# Computed bulk modulus, mean nearest-neighbour distance and shear modulus for a set of crystals of four elements

Here we look at 6 crystals of four elements. Their bulk modulus, mean nearest-neighbour distance and shear modulus, as listed below, are results of calculations with vdW-DF3-opt1, performed in Quantum ESPRESSO.

| crystal | structure | bulk modulus (GPa) | mean nearest-neighbour distance (Å) | shear modulus (GPa) |
|---|---|---|---|---|
| Ba2TiSnO6 | Fm-3m | 164.3 | 2.16 | 104.59 |
| LaMgNO | P4/mmm | 125.9 | 2.34 | 72.47 |
| TiMnIrGe | F-43m | 237.9 | 2.58 | 102.12 |
| HfMnIrGe | F-43m | 217.2 | 2.66 | 71.73 |
| CaMg2AsP | P3m1 | 57.3 | 2.68 | 41.39 |
| SrMg2AsP | P3m1 | 54.7 | 2.73 | 40.50 |

When we compare shear modulus and bulk modulus, we find that the two tend to rise together: a higher shear modulus mostly goes with a higher bulk modulus. The tendency does not hold for every pair. Compare Ba2TiSnO6 and TiMnIrGe: Ba2TiSnO6 has the higher shear modulus (104.59 GPa against 102.12 GPa), while its bulk modulus is lower (164.3 GPa against 237.9 GPa). If we separate the 3 crystals that contain magnesium from the rest, we find an average bulk modulus of 79.3 GPa for this group and 206.5 GPa for the remaining crystals. Of the crystals in the table, TiMnIrGe has the highest bulk modulus, 237.9 GPa, and SrMg2AsP has the lowest, 54.7 GPa. A similar shear modulus does not imply a similar bulk modulus, as LaMgNO (72.47 GPa, 125.9 GPa) and HfMnIrGe (71.73 GPa, 217.2 GPa) show.